Computed band gaps for crystals that contain barium

The table lists band gaps for 15 crystals that contain barium, calculated with TPSS in Quantum ESPRESSO. The crystal structures used here had been relaxed with PBE. The mass column is derived from the formula alone.

| crystal | band gap (eV) | mean atomic mass (u) |
|---|---|---|
| Ba2LiOsO6 (Fm-3m) | 0.0 | 56.78 |
| Cs2BaZrS4 (P-3m1) | 0.0 | 77.83 |
| Ba3WS6 (Fm-3m) | 0.2 | 78.82 |
| BaTiO3 (cubic perovskite) | 1.9 | 46.64 |
| BaO (rock salt) | 2.2 | 76.66 |
| BaSrZrTiO6 (Pm) | 2.5 | 46.00 |
| BaTiO3 (Amm2) | 2.6 | 46.64 |
| Ba2SrTi3O9 (P3m1) | 2.6 | 43.32 |
| BaSrHfTiO6 (F-43m) | 2.7 | 54.73 |
| BaO (P6_3/mmc) | 2.7 | 76.66 |
| BaTiO3 (R3m) | 2.8 | 46.64 |
| Ba3TiO5 (I4/mcm) | 3.0 | 59.98 |
| Ba2HfTiO6 (Amm2) | 3.0 | 59.70 |
| Ba2SrZr3O9 (P-3m1) | 3.4 | 52.00 |
| BaBrF (P4/nmm) | 5.0 | 78.74 |

Band gap and mean atomic mass show no clear relation in this table.